Minimum direct gap and effective electron mass in crystals with the half-Heusler structure

For 11 crystals with the half-Heusler structure, the minimum direct gap and effective electron mass given below were calculated with PBEsol, using FLEUR MaX-R8.1. The mean atomic mass is determined by the formula and requires no calculation.

```json
[
  {"crystal": "TiCoAs", "mean atomic mass (u)": 60.6, "minimum direct gap (eV)": 2.1, "electron mass (mₑ)": 2.73},
  {"crystal": "TiCoSb", "mean atomic mass (u)": 76.2, "minimum direct gap (eV)": 1.8, "electron mass (mₑ)": 2.07},
  {"crystal": "TiCoBi", "mean atomic mass (u)": 105.3, "minimum direct gap (eV)": 1.6, "electron mass (mₑ)": 2.04},
  {"crystal": "ZrPtGe", "mean atomic mass (u)": 119.6, "minimum direct gap (eV)": 1.9, "electron mass (mₑ)": 1.11},
  {"crystal": "HfPtGe", "mean atomic mass (u)": 148.7, "minimum direct gap (eV)": 1.3, "electron mass (mₑ)": 0.99},
  {"crystal": "TiNiGe", "mean atomic mass (u)": 59.7, "minimum direct gap (eV)": 1.4, "electron mass (mₑ)": 0.90},
  {"crystal": "HfPdGe", "mean atomic mass (u)": 119.2, "minimum direct gap (eV)": 1.5, "electron mass (mₑ)": 0.63},
  {"crystal": "LiZnP", "mean atomic mass (u)": 34.4, "minimum direct gap (eV)": 1.6, "electron mass (mₑ)": 0.31},
  {"crystal": "LiMgAs", "mean atomic mass (u)": 35.4, "minimum direct gap (eV)": 1.7, "electron mass (mₑ)": 0.30},
  {"crystal": "NbFeAs", "mean atomic mass (u)": 74.6, "minimum direct gap (eV)": 1.3, "electron mass (mₑ)": 0.29},
  {"crystal": "YPtSb", "mean atomic mass (u)": 135.2, "minimum direct gap (eV)": 0.4, "electron mass (mₑ)": 0.05}
]
```

- TiCoAs has the largest effective electron mass in the table, 2.73 mₑ. The smallest value, 0.05 mₑ, belongs to YPtSb.
- Where the minimum direct gap is larger, the effective electron mass is mostly larger too.
- LiMgAs and HfPtGe are one exception. LiMgAs has the larger minimum direct gap of the two, 1.7 eV compared with 1.3 eV, while its effective electron mass, 0.30 mₑ, is smaller than that of HfPtGe, 0.99 mₑ.
- The effective electron mass decreases at every step of the series TiCoAs 2.73 mₑ, TiCoSb 2.07 mₑ, TiCoBi 2.04 mₑ, where a single element moves down its group.
- The 3 crystals that contain cobalt have a mean effective electron mass of 2.28 mₑ, the others a mean of 0.57 mₑ.